Results for crystals of the NiAs type: c-axis Drude plasma energy and lattice parameter a

This table covers 11 crystals of the NiAs type. Their c-axis Drude plasma energy and lattice parameter a come from PBEsol calculations run in VASP.

```json
[
  {"crystal": "MgPb", "c-axis Drude plasma energy (eV)": 6.793, "a (Å)": 4.577},
  {"crystal": "CdRh", "c-axis Drude plasma energy (eV)": 8.928, "a (Å)": 4.318},
  {"crystal": "PtTe", "c-axis Drude plasma energy (eV)": 8.464, "a (Å)": 4.223},
  {"crystal": "PdTe", "c-axis Drude plasma energy (eV)": 6.857, "a (Å)": 4.158},
  {"crystal": "RhBi", "c-axis Drude plasma energy (eV)": 5.519, "a (Å)": 4.114},
  {"crystal": "IrSn", "c-axis Drude plasma energy (eV)": 5.088, "a (Å)": 3.984},
  {"crystal": "NiTe", "c-axis Drude plasma energy (eV)": 6.705, "a (Å)": 3.971},
  {"crystal": "PtGe", "c-axis Drude plasma energy (eV)": 6.499, "a (Å)": 3.821},
  {"crystal": "ScSe", "c-axis Drude plasma energy (eV)": 4.195, "a (Å)": 3.725},
  {"crystal": "PdS", "c-axis Drude plasma energy (eV)": 5.873, "a (Å)": 3.584},
  {"crystal": "NiS", "c-axis Drude plasma energy (eV)": 5.729, "a (Å)": 3.406}
]
```

The highest c-axis Drude plasma energy in the table belongs to CdRh, at 8.928 eV, and the lowest to ScSe, at 4.195 eV. The lattice parameter a and the c-axis Drude plasma energy mostly rise together across the table. Compare RhBi with PtGe: the lattice parameter a is 4.114 Å against 3.821 Å, while the c-axis Drude plasma energy is 5.519 eV against 6.499 eV, so RhBi has the lower c-axis Drude plasma energy despite the larger lattice parameter a. IrSn and PdS form a further exception. The lattice parameter a of IrSn, 3.984 Å, is larger than the 3.584 Å of PdS, but its c-axis Drude plasma energy, 5.088 eV, is lower than the 5.873 eV of PdS. Replacing one element by the next heavier one in its group raises the c-axis Drude plasma energy each time: NiTe 6.705 eV, PdTe 6.857 eV, PtTe 8.464 eV. Split by whether they contain tellurium, the crystals differ in mean c-axis Drude plasma energy: 7.342 eV for those 3, 6.078 eV for the others.